### Computed values for crystals of space group Pmm2 that contain nitrogen: lattice parameter a, density and lattice parameter b

For 7 crystals of space group Pmm2 that contain nitrogen, we collect here the lattice parameter a, density and lattice parameter b as calculated with vdW-DF-C09 using SIESTA 5.4.2. Only the mean atomic mass is not computed here. It is fixed by the formula of each crystal.

```
crystal    mean atomic mass (u)   a (Å)  density (g/cm³)  b (Å)
GaB3SbN3                     33  2.6582              3.1  6.339
InB3SbN3                     39  2.6734              3.4  6.429
B2PN                         17  2.8507              2.4  6.447
AlBSbN                       43  2.8675              4.5  5.477
GaBSbN                       54  2.8728              5.4  5.540
InBSbN                       65  2.9266              5.9  5.806
Al2GaInN4                    37  3.3018              4.9  5.273
```

Among these crystals, Al2GaInN4 has the largest lattice parameter a at 3.3018 Å, while GaB3SbN3 has the smallest at 2.6582 Å. Looking down the table, the crystals with a higher density mostly show a larger lattice parameter a as well. Not every crystal follows this pattern. Compare GaB3SbN3 and B2PN, whose density values are 3.1 g/cm³ and 2.4 g/cm³, respectively. Although the density of GaB3SbN3 is higher, its lattice parameter a (2.6582 Å) is smaller than that of B2PN (2.8507 Å). When a single element is replaced by the next heavier member of its group, the lattice parameter a increases each time (AlBSbN 2.8675 Å, GaBSbN 2.8728 Å, InBSbN 2.9266 Å).